Calculated maximum atomic spin moment, surface energy and density of states near the Fermi level for 8 films that contain oxygen follow. Method: PBE, program: SIESTA 5.4.2.

```
crystal,crystal structure,film,max. spin moment of an atom (μB),surface energy (J/m²),DOS within 0.2 eV of the Fermi level (states/eV per atom)
MnO2(001),rutile,5.8 Å,2.89,1.553,0.373
VO2(001),rutile,7.1 Å,1.00,1.365,0.440
CoSbO4(100),I-4m2,7.8 Å,1.76,0.727,0.413
VWO4(100),Cmmm,10.0 Å,1.94,1.155,0.407
NaFeO2(11-20),R-3m,4.6 Å,3.30,0.872,0.388
TiVO4(100),Pmn2_1,8.7 Å,1.10,1.083,0.245
GaCoAgO3(100),Pmn2_1,6.0 Å,2.63,0.635,0.477
SrRuO3(001),Pnma,11.2 Å,1.32,1.123,0.477
```

- The table gives no clear connection between maximum atomic spin moment and density of states near the Fermi level.
- At the top of the maximum atomic spin moment range is NaFeO2(11-20) with 3.30 μB. At the bottom is VO2(001) with 1.00 μB.
- Averaged over the 3 crystals that contain vanadium, maximum atomic spin moment is 1.35 μB. Over the remaining crystals it is 2.38 μB.